For 7 crystals of space group Pmma I calculated the transverse speed of sound and formation energy with SevenNet-l3i5, using SevenNet. The results are in the table. The mean atomic mass was not a result of the calculations but followed from the formula.

\begin{tabular}{lrrr}
\hline
crystal & transverse speed of sound (km/s) & formation energy (eV/atom) & mean atomic mass (u) \\
\hline
PtW & 1.91 & -0.27 & 189.46 \\
TaNbN2 & 3.74 & -1.09 & 75.47 \\
WMoN2 & 3.25 & -0.33 & 76.95 \\
Ni2CuGe2 & 2.32 & -0.24 & 65.24 \\
GeSn & 1.62 & 0.03 & 95.67 \\
CrFeTe2 & 2.14 & 0.02 & 90.76 \\
Fe2CoNi & 2.86 & -0.09 & 57.33 \\
\hline
\end{tabular}

The transverse speed of sound and the formation energy tended to move in opposite directions: where the transverse speed of sound was higher, the formation energy was mostly lower. Fe2CoNi and PtW did not fit this. The transverse speed of sound of Fe2CoNi was higher (2.86 km/s against 1.91 km/s), but its formation energy was higher, −0.09 eV/atom against −0.27 eV/atom. Of all the crystals in the table, TaNbN2 came out with the highest transverse speed of sound, 3.74 km/s, while GeSn came out with the lowest transverse speed of sound, 1.62 km/s.